The bulk modulus, volume per atom and net spin moment per atom of 6 crystals that contain strontium follow. They were calculated with VASP, using r2SCAN. The mean atomic mass is not a calculated result. It follows from the formula.

| crystal | structure | bulk modulus (GPa) | mean atomic mass (u) | volume per atom (Å³) | net moment per atom (μB) |
|---|---|---|---|---|---|
| Sr2FeBiO6 | Fm-3m | 147.9 | 53.6 | 13.38 | 0.494 |
| SrFeO3 | cubic perovskite | 157.3 | 38.3 | 11.27 | 0.784 |
| Sr2YFeO6 | Fm-3m | 154.9 | 41.6 | 13.01 | 0.300 |
| Sr2LuFeO6 | Fm-3m | 161.1 | 50.2 | 12.69 | 0.300 |
| SrNi2O6 | P-31m | 113.7 | 33.4 | 12.23 | 0.222 |
| Sr2FeRuO6 | Fm-3m | 171.9 | 42.8 | 12.17 | 0.797 |

Sr2FeRuO6 has the highest bulk modulus in the table, 171.9 GPa. SrNi2O6 has the lowest bulk modulus, 113.7 GPa. As a rule, the bulk modulus is higher where the net spin moment per atom is larger. The rule is not strict. Compare Sr2FeBiO6 and Sr2LuFeO6. The net spin moment per atom of Sr2FeBiO6 is larger: 0.494 μB against 0.300 μB. But its bulk modulus is lower: 147.9 GPa against 161.1 GPa.